### Calculated minimum direct gaps for crystals of space group Pm

The table below lists minimum direct gaps for 10 crystals of space group Pm, calculated with LDA in GPAW. The crystal structures had been relaxed beforehand with a different method, PBEsol. Unlike the other columns, the mean atomic mass was not calculated but derived from the formula.

| crystal | mean atomic mass (u) | minimum direct gap (eV) |
|---|---|---|
| AlGa2BAs4 | 60 | 0.175 |
| Si2Sn | 58 | 0.176 |
| AlGa2BP4 | 38 | 0.717 |
| MgZn2CdSe4 | 73 | 0.940 |
| Hf2GeN4 | 69 | 1.550 |
| ZrTi2Pb3O9 | 64 | 2.194 |
| Si2GeSnO8 | 31 | 2.250 |
| Ga3AlN4 | 37 | 2.568 |
| AlGa2BN4 | 29 | 3.054 |
| Si5GeN8 | 23 | 4.109 |

A higher mean atomic mass mostly goes together with a smaller minimum direct gap in this table. Compared with AlGa2BAs4, MgZn2CdSe4 has a higher mean atomic mass, 73 u against 60 u. Its minimum direct gap, however, is larger: 0.940 eV against 0.175 eV. The largest minimum direct gap in the table is that of Si5GeN8, at 4.109 eV, and the smallest is that of AlGa2BAs4, at 0.175 eV. Of the crystals listed, 4 contain nitrogen. Their mean minimum direct gap is 2.820 eV, while that of the others is 1.075 eV.